### Longitudinal speed of sound, estimated Vickers hardness and mean nearest-neighbour distance for a set of crystals of space group Amm2

This table contains longitudinal speed of sound, estimated Vickers hardness and mean nearest-neighbour distance of 8 crystals of space group Amm2. The values come from GFN1-xTB calculations run in tblite 0.8.0.

```
crystal,longitudinal speed of sound (km/s),estimated Vickers hardness (GPa),mean nearest-neighbour distance (Å)
B4SbP3,8.58,17,2.0017
Al4As3P,5.58,5,2.3899
Al4SbP3,6.14,5,2.3936
Si7Sn,6.82,6,2.4275
Si5Ge2Sn,5.87,5,2.4460
Si5GeSn2,5.59,5,2.4468
Ga4SbP3,5.06,5,2.4612
SiGe7,4.78,4,2.4912
```

Crystals with a higher longitudinal speed of sound tend to have a smaller mean nearest-neighbour distance. The tendency does not hold for Si7Sn compared with Al4As3P. With longitudinal speed of sound values of 6.82 km/s and 5.58 km/s, their mean nearest-neighbour distances are 2.4275 Å and 2.3899 Å, so the mean nearest-neighbour distance of Si7Sn is larger. Going down the group in B4SbP3 2.0017 Å, Al4SbP3 2.3936 Å, Ga4SbP3 2.4612 Å, the mean nearest-neighbour distance becomes larger each time. Of all entries, SiGe7 shows the largest mean nearest-neighbour distance (2.4912 Å) and B4SbP3 the smallest (2.0017 Å).